# Young's modulus, bulk modulus and band gap of crystals that contain selenium: Calculated Values

For 6 crystals that contain selenium, the Young's modulus, bulk modulus and band gap were calculated with LDA using VASP 6.6.1, and the table gives the results.

```
crystal           Young's modulus (GPa)  bulk modulus (GPa)  band gap (eV)
Cd2SeS (R3m)                         47                62.5            0.5
Sc2SeO2 (I4/mmm)                    111               113.5            1.1
ScSe (rock salt)                    126                99.0            0.0
Ge2SeS (P4/mmm)                     128                73.3            0.0
Mg5SeS4 (I4/mmm)                    136                80.3            2.4
FeRuSe4 (P2/m)                      240               152.0            0.3
```

The band gap and the Young's modulus vary here without an evident connection.